Formation energy, density and volume per atom calculated for crystals that contain indium

We calculated the formation energy, density and volume per atom of 9 crystals that contain indium with MACE-MPA-0, using MACE, and collect the results in the table below.

| crystal | structure | formation energy (eV/atom) | density (g/cm³) | volume per atom (Å³) |
|---|---|---|---|---|
| In6As3P2N | P31m | −0.138 | 5.3 | 25.749 |
| Ga3In5N8 | P-4 | −0.145 | 6.5 | 14.305 |
| AlInAg2Se4 | I-4 | −0.540 | 5.1 | 27.163 |
| TiIn | R-3m | −0.005 | 6.8 | 19.887 |
| Li2InSbSe4 | I-4m2 | −0.708 | 5.2 | 22.715 |
| Ba10Al10InPb | Pmm2 | −0.307 | 4.5 | 32.855 |
| In2SbP | P-4m2 | −0.139 | 5.1 | 31.189 |
| In5AsP4 | Imm2 | −0.235 | 4.7 | 27.227 |
| Al4In2Sb3As3 | Cm | −0.242 | 4.5 | 28.219 |

For the majority of entries, a crystal whose volume per atom is larger than that of another has a lower density. Comparing In2SbP and In5AsP4 shows a deviation from this behaviour, since In2SbP combines a larger volume per atom (31.189 Å³ against 27.227 Å³) with a density that is higher (5.1 g/cm³ against 4.7 g/cm³).

In2SbP has the larger volume per atom, yet it is denser than In5AsP4. The reason is the mean atomic mass, 95.59 u for In2SbP and 77.29 u for In5AsP4, which rises by more than the volume does, and density is simply this mass divided by the volume per atom. Averaged over the 3 crystals that contain aluminium, the volume per atom is 29.412 Å³, against 23.512 Å³ for the others.